### A table of density and lattice parameter a for crystals of space group Fm-3m that contain oxygen

For 10 crystals of space group Fm-3m that contain oxygen we calculated the density and lattice parameter a with CHGNet 0.3.0, using the chgnet package, and the results are collected in the table below. The mean atomic mass is not a result of the calculations but follows directly from the formula.

```
crystal    density (g/cm³)    a (Å)  mean atomic mass (u)
Sr2VAlO6              5.11   7.6825                    35
Sr2VGaO6              5.50   7.7947                    39
Sr2YVO6               4.92   8.2183                    41
Sr2AlSbO6             5.74   7.8642                    42
Sr2VInO6              5.55   8.0592                    44
Sr2TiSnO6             5.56   8.0546                    44
Zr3PbO4F6             6.41  11.0958                    47
Ba2ZrHfO6             7.02   8.4611                    64
Ba2YBiO6              6.69   8.7245                    67
TiSnPb2O6             8.46   8.0995                    68
```

There is a general tendency for the mean atomic mass to be higher where the density is higher. A counterexample is Sr2AlSbO6, whose density (5.74 g/cm³) is higher than that of Sr2VInO6 (5.55 g/cm³) but whose mean atomic mass (42 u) is lower than the value for Sr2VInO6 (44 u). Sr2VInO6 has heavier atoms than Sr2AlSbO6, yet it is less dense. The reason is the volume per atom, 13.086 Å³ for Sr2VInO6 against 12.159 Å³ for Sr2AlSbO6, because density is the mean atomic mass divided by that volume. TiSnPb2O6 stands out with the highest density, 8.46 g/cm³, whereas the lowest value, 4.92 g/cm³, is found for Sr2YVO6.